The table below lists density and mean nearest-neighbour distance for 6 crystals of 5 elements, calculated with PET-OMat-S in UPET 0.3.1. Unlike the other columns, the mean atomic mass was not calculated but derived from the formula.

| crystal | structure | density (g/cm³) | mean atomic mass (u) | mean nearest-neighbour distance (Å) |
|---|---|---|---|---|
| Fe2PbAs2H2O10 | C2/m | 5.1 | 37.1 | 1.6340 |
| CaTi2PbSO5 | Amm2 | 5.0 | 45.5 | 2.0359 |
| BaLaCuBO5 | P4bm | 5.9 | 47.8 | 1.8715 |
| AlGa3SbAsP2 | Cm | 4.3 | 61.8 | 2.4418 |
| AlGaCo2Cu2Ru2 | P4mm | 9.0 | 68.0 | 2.5091 |
| BaNaAgSnSe4 | C2 | 4.8 | 87.8 | 2.7359 |

As a tendency, the crystals whose mean nearest-neighbour distance is larger also show a higher mean atomic mass. Compared with BaLaCuBO5, CaTi2PbSO5 has a larger mean nearest-neighbour distance, 2.0359 Å against 1.8715 Å. Its mean atomic mass, however, is lower: 45.5 u against 47.8 u. The mean nearest-neighbour distance ranges from 1.6340 Å for Fe2PbAs2H2O10 to 2.7359 Å for BaNaAgSnSe4.